Films that contain indium compared by electron affinity, band gap, surface energy and ionisation energy

Each row is one of 12 films that contain indium, with its calculated electron affinity, band gap, surface energy and ionisation energy. The method was PBEsol, and the program was GPAW.

| crystal | crystal structure | film | electron affinity (eV) | band gap (eV) | surface energy (J/m²) | ionisation energy (eV) |
|---|---|---|---|---|---|---|
| InAu3O2(0001) | R-3m | 6.8 Å | 4.3 | 0.460 | 0.1 | 4.78 |
| GaInTl2Se4(110) | P2/m | 6.8 Å | 4.2 | 1.241 | 0.2 | 5.49 |
| InTe(110) | C2/m | 8.3 Å | 4.8 | 0.404 | 0.2 | 5.19 |
| GaInSbP(11-20) | P3m1 | 8.4 Å | 3.8 | 0.974 | 0.3 | 4.76 |
| Al3InBi3As(010) | Cm | 4.4 Å | 3.6 | 1.236 | 0.4 | 4.83 |
| In5BiSb4(100) | Imm2 | 9.3 Å | 3.9 | 0.623 | 0.4 | 4.49 |
| GaIn2SbAs2(100) | Imm2 | 4.3 Å | 3.7 | 1.362 | 0.5 | 5.04 |
| ScInPN(11-20) | R3m | 7.5 Å | 3.7 | 1.276 | 0.7 | 4.98 |
| AlInP2(010) | Cm | 8.0 Å | 3.8 | 1.781 | 0.7 | 5.57 |
| In2CS(11-20) | R3m | 7.6 Å | 4.4 | 0.594 | 0.9 | 4.98 |
| AlIn2N3(010) | Imm2 | 5.1 Å | 4.5 | 0.246 | 1.7 | 4.76 |
| Al3InN4(010) | Cm | 4.8 Å | 4.1 | 1.176 | 2.1 | 5.31 |

AlInP2(010) has the largest band gap in the table, 1.781 eV. AlIn2N3(010) has the smallest band gap, 0.246 eV. Where the band gap is larger, the electron affinity is mostly smaller. Exceptions exist. Take AlInP2(010): its band gap, 1.781 eV, is larger than that of Al3InBi3As(010), 1.236 eV. Yet its electron affinity, 3.8 eV, is larger than that of Al3InBi3As(010), 3.6 eV. Compare also GaInTl2Se4(110) and GaInSbP(11-20). GaInTl2Se4(110) has the larger band gap: 1.241 eV, while GaInSbP(11-20) has 0.974 eV. Its electron affinity is nevertheless larger: 4.2 eV, while GaInSbP(11-20) has 3.8 eV.